Tabulated are calculated band gap, effective hole mass and effective electron mass (optB86b-vdW, VASP) for 8 crystals of three elements. All crystal structures had been relaxed with PBE+D3(BJ) prior to these calculations.

<table>
<tr><th>crystal</th><th>structure</th><th>band gap (eV)</th><th>hole mass (mₑ)</th><th>electron mass (mₑ)</th></tr>
<tr><td>Al4Se3S</td><td>P3m1</td><td>1.24</td><td>0.5</td><td>0.7</td></tr>
<tr><td>GaInSe2</td><td>P6_3mc</td><td>0.35</td><td>0.1</td><td>0.1</td></tr>
<tr><td>In4Se3S</td><td>P3m1</td><td>0.32</td><td>0.1</td><td>0.1</td></tr>
<tr><td>MoSeS</td><td>R3m</td><td>0.67</td><td>0.8</td><td>0.6</td></tr>
<tr><td>WSeS</td><td>R3m</td><td>0.82</td><td>0.7</td><td>0.5</td></tr>
<tr><td>MgCdCl4</td><td>C2/m</td><td>3.84</td><td>1.5</td><td>0.4</td></tr>
<tr><td>Ga3InSe4</td><td>P3m1</td><td>0.48</td><td>0.2</td><td>0.1</td></tr>
<tr><td>In2SeS</td><td>P-3m1</td><td>0.51</td><td>0.2</td><td>0.1</td></tr>
</table>

The band gap is largest for MgCdCl4, at 3.84 eV, and smallest for In4Se3S, at 0.32 eV. Crystals with a larger effective hole mass mostly have a larger band gap as well. MoSeS and Al4Se3S run against this trend. The effective hole mass of MoSeS is larger (0.8 mₑ against 0.5 mₑ), but its band gap is smaller (0.67 eV against 1.24 eV). Crystals that contain indium (4 in total) average 0.41 eV in band gap, the others 1.64 eV.